Data set on crystals of space group R32 that contain lead, with lattice parameter a and formation energy

For 9 crystals of space group R32 that contain lead, lattice parameter a and formation energy were calculated with MACE-MPA-0 in MACE 0.3.16 and are given in the table. The mean atomic mass was not calculated but followed from the formula.

```
crystal,a (Å),formation energy (eV/atom),mean atomic mass (u)
La2ZrPbO6,6.245,-2.814,67
ZrIn2PbO6,5.861,-1.893,62
Y2ZrPbO6,5.998,-2.887,57
SiPbO3,5.552,-1.748,57
Mg5Pb,5.620,-0.014,55
ZrGa2PbO6,5.518,-2.057,53
ZrAl2PbO6,5.363,-2.672,45
Sc2TiPbO6,5.612,-2.823,44
TiAl2PbO6,5.263,-2.504,41
```

- A tendency showed between lattice parameter a and mean atomic mass: the two mostly rose together.
- Against this tendency, Sc2TiPbO6 had a larger lattice parameter a than ZrGa2PbO6 (5.612 Å and 5.518 Å) but a lower mean atomic mass (44 u and 53 u).
- Averaged over the 5 crystals that contain zirconium, the lattice parameter a was 5.797 Å. For the rest it was 5.512 Å.